## Longitudinal speed of sound, minimum optical phonon frequency, phonon-limited resistivity at 300 K and electron–phonon coupling constant of crystals that contain platinum from calculation

The table lists the longitudinal speed of sound, minimum optical phonon frequency, phonon-limited resistivity at 300 K and electron–phonon coupling constant of 11 crystals that contain platinum, calculated with PBEsol in the unnamed code.

| crystal | structure | longitudinal speed of sound (km/s) | min. optical phonon at Γ (cm⁻¹) | resistivity from phonons at 300 K (μΩ cm) | electron–phonon coupling λ |
|---|---|---|---|---|---|
| CoPtSiGe | Pmn2_1 | 5.339 | 79.5 | 26.8 | 0.25 |
| PdPtTe4 | P-3m1 | 3.450 | 41.3 | 18.7 | 0.46 |
| Al2PtRu | P4/mmm | 5.856 | 134.6 | 3.3 | 0.08 |
| Sc3Al3Ga2Pt | P-62m | 6.062 | 115.6 | 29.5 | 0.15 |
| NbPtIrRu | P4mm | 5.240 | 69.5 | 17.5 | 0.47 |
| Pt3Ru3W2 | P-6m2 | 5.483 | 94.2 | 22.5 | 0.32 |
| PtRhIr2 | P4mm | 5.352 | 95.5 | 7.0 | 0.36 |
| Zr3Al3Cu2Pt | P-62m | 5.726 | 119.8 | 54.9 | 0.26 |
| CuPtMo6 | Pm-3 | 6.014 | 115.2 | 36.4 | 0.50 |
| Ti2Al2Cu2PtRh | P-4m2 | 5.305 | 63.1 | 76.6 | 0.57 |
| AgPtW2 | Pmm2 | 4.748 | 65.0 | 20.7 | 0.34 |

Crystals with a higher longitudinal speed of sound tend to have a higher minimum optical phonon frequency as well. Sc3Al3Ga2Pt departs from this trend. Its longitudinal speed of sound is higher than that of Al2PtRu (6.062 km/s against 5.856 km/s), yet its minimum optical phonon frequency is lower (115.6 cm⁻¹ against 134.6 cm⁻¹). Of the crystals in the table, Al2PtRu has the highest minimum optical phonon frequency (134.6 cm⁻¹) and PdPtTe4 the lowest minimum optical phonon frequency (41.3 cm⁻¹).